Table: density, estimated Vickers hardness and Debye temperature of crystals of space group Pmm2

Each row of the table is one of 13 crystals of space group Pmm2. The columns hold density, estimated Vickers hardness and Debye temperature, and these were computed in tblite with GFN1-xTB.

| crystal | density (g/cm³) | estimated Vickers hardness (GPa) | elastic Debye temperature (K) |
|---|---|---|---|
| Al5InP6 | 2.701 | 4.82 | 406 |
| Al3BAsP3 | 2.836 | 5.66 | 454 |
| Al5GaAs3P3 | 3.337 | 5.04 | 377 |
| Al4SbAsP2 | 3.427 | 4.26 | 340 |
| Al8As7P | 3.704 | 4.34 | 333 |
| Al5GaAs5P | 3.854 | 4.55 | 332 |
| Si5Ge6Sn | 4.043 | 5.45 | 345 |
| Al4GaInAs4P2 | 4.044 | 4.16 | 309 |
| Al5BAs6 | 4.107 | 4.83 | 342 |
| GaInAsP | 4.903 | 3.82 | 261 |
| Ga4SbAs3 | 5.135 | 4.07 | 259 |
| In3As2P | 5.283 | 2.48 | 196 |
| In4As3P | 5.363 | 2.30 | 187 |

For most crystals here, the estimated Vickers hardness and the Debye temperature change in the same direction. A higher estimated Vickers hardness usually comes with a higher Debye temperature. Not every pair fits. Compare Al5GaAs5P (estimated Vickers hardness 4.55 GPa, Debye temperature 332 K) with Al4SbAsP2 (estimated Vickers hardness 4.26 GPa, Debye temperature 340 K). The estimated Vickers hardness is higher for Al5GaAs5P, and yet the Debye temperature is lower. Of all the crystals here, Al3BAsP3 has the highest estimated Vickers hardness, with 5.66 GPa. The lowest estimated Vickers hardness is found for In4As3P, with 2.30 GPa.